Elastic constant C44, shear modulus and elastic constant C11 of crystals that contain tellurium

For each of 13 crystals that contain tellurium, the elastic constant C44, shear modulus and elastic constant C11 were calculated using PET-OMat-S as implemented in UPET 0.3.1, and the results are collected in the following table.

```json
[
  {"crystal": "Sr2FeTeO6", "structure": "Fm-3m", "C44 (GPa)": 67, "shear modulus (GPa)": 63.7, "C11 (GPa)": 197.7},
  {"crystal": "Cd4Te3S", "structure": "Pm-3m", "C44 (GPa)": 19, "shear modulus (GPa)": 23.1, "C11 (GPa)": 89.6},
  {"crystal": "Pb2TeS", "structure": "P4/mmm", "C44 (GPa)": 13, "shear modulus (GPa)": 22.7, "C11 (GPa)": 76.5},
  {"crystal": "Mn2TeSe", "structure": "P-6m2", "C44 (GPa)": 21, "shear modulus (GPa)": 20.9, "C11 (GPa)": 58.0},
  {"crystal": "Zn2CdTeS2", "structure": "P3m1", "C44 (GPa)": 17, "shear modulus (GPa)": 20.5, "C11 (GPa)": 75.2},
  {"crystal": "ZnCd4TeS4", "structure": "I-4m2", "C44 (GPa)": 24, "shear modulus (GPa)": 18.0, "C11 (GPa)": 80.4},
  {"crystal": "ZnHgTeSe", "structure": "P3m1", "C44 (GPa)": 14, "shear modulus (GPa)": 15.7, "C11 (GPa)": 59.5},
  {"crystal": "Mg2Cd2TeS3", "structure": "P3m1", "C44 (GPa)": 15, "shear modulus (GPa)": 15.4, "C11 (GPa)": 67.2},
  {"crystal": "Cd6Te3Se2S", "structure": "P3m1", "C44 (GPa)": 12, "shear modulus (GPa)": 14.1, "C11 (GPa)": 62.0},
  {"crystal": "Cd2Hg2TeS3", "structure": "P3m1", "C44 (GPa)": 12, "shear modulus (GPa)": 14.0, "C11 (GPa)": 62.2},
  {"crystal": "Cd2TeS", "structure": "R3m", "C44 (GPa)": 9, "shear modulus (GPa)": 12.3, "C11 (GPa)": 63.5},
  {"crystal": "AgInTe2", "structure": "R3m", "C44 (GPa)": 8, "shear modulus (GPa)": 9.6, "C11 (GPa)": 52.6},
  {"crystal": "Mg4As2Te", "structure": "P-6m2", "C44 (GPa)": 4, "shear modulus (GPa)": 9.5, "C11 (GPa)": 65.1}
]
```

The shear modulus and the elastic constant C44 are positively correlated in this set, in that a higher shear modulus usually goes together with a higher elastic constant C44. Pb2TeS and ZnCd4TeS4 provide a counterexample. The shear modulus of Pb2TeS is higher (22.7 GPa against 18.0 GPa), but the elastic constant C44 of Pb2TeS is lower (13 GPa against 24 GPa). Sr2FeTeO6 shows the highest elastic constant C44 of all entries, 67 GPa. At the other end of the range lies Mg4As2Te, with 4 GPa.